## Films that contain selenium: band gap and ionisation energy

Let's look at 15 films that contain selenium. We use VASP with PBE to calculate their band gap and ionisation energy, and the table sums them up. Before these calculations, we relax the crystal structures with a different method, PBEsol.

| crystal | crystal structure | film | band gap (eV) | ionisation energy (eV) |
|---|---|---|---|---|
| CdSe(11-20) | wurtzite | 4.3 Å | 2.18 | 5.85 |
| Cd3TeSeS(11-20) | P3m1 | 4.3 Å | 2.02 | 5.62 |
| Cd2SeS(11-20) | P3m1 | 6.3 Å | 1.93 | 5.92 |
| Zn2Cd3Se2S3(11-20) | R3m | 6.1 Å | 1.85 | 5.77 |
| AlTlSeS(11-20) | R3m | 3.7 Å | 1.80 | 5.78 |
| Be3CdSeS3(11-20) | R3m | 9.0 Å | 1.75 | 5.36 |
| Pb2SeS(11-20) | R-3m | 4.2 Å | 1.65 | 4.75 |
| Na3SbSe4(001) | I-43m | 18.5 Å | 1.10 | 5.62 |
| GaCuSeS(010) | Cc | 11.5 Å | 1.10 | 5.21 |
| InCuSeS(11-20) | P3m1 | 4.0 Å | 1.08 | 5.05 |
| CdHgTeSe(11-20) | – | 9 Å, Se at the surface | 0.75 | 5.30 |
| Ag8SeO3(111) | – | 11 Å, Se at the surface | 0.67 | 5.04 |
| SnSeS(110) | Imma | 10.6 Å | 0.57 | 5.78 |
| Ge3Sn3Te3SeS2(010) | Cm | 6.2 Å | 0.47 | 4.46 |
| Hg5Te3Se2(110) | – | 12 Å, Se at the surface | 0.24 | 5.04 |

Of all these crystals, Ge3Sn3Te3SeS2(010) shows the lowest ionisation energy at 4.46 eV, while Cd2SeS(11-20) reaches 5.92 eV, the highest ionisation energy here. Band gap and ionisation energy tend to move together here: a larger band gap usually comes with a higher ionisation energy.

Compare Pb2SeS(11-20) with SnSeS(110). With 1.65 eV against 0.57 eV, Pb2SeS(11-20) has the larger band gap, yet its ionisation energy of 4.75 eV comes out lower than the 5.78 eV we find for SnSeS(110). Among these crystals, 6 contain cadmium. Their ionisation energy averages 5.64 eV, compared with 5.19 eV for the others.